Calculated formation energy and volume per atom for crystals of space group Cmcm

Using PBEsol in GPAW 26.7.0, the formation energy and volume per atom were calculated for 9 crystals of space group Cmcm, and the results are tabulated below.

```
crystal	formation energy (eV/atom)	volume per atom (Å³)
SnH4	0.1573	10.17
AgAuTe	0.0645	24.63
CuAgSe	-0.0112	19.23
ScRe2SiC	-0.3494	14.68
RbCuS2	-0.5677	31.17
CaBi2	-0.5903	29.88
Hf3Co2Ge3	-0.7225	15.64
Zr3Te2Se	-1.0748	21.81
BaTe2O6	-1.6554	14.55
```

Values of formation energy range from -1.6554 eV/atom for BaTe2O6 to 0.1573 eV/atom for SnH4. No clear link between the formation energy and the volume per atom appears in these data. Averaged over the 3 crystals that contain tellurium, the formation energy is -0.8886 eV/atom. The remaining crystals average -0.3473 eV/atom.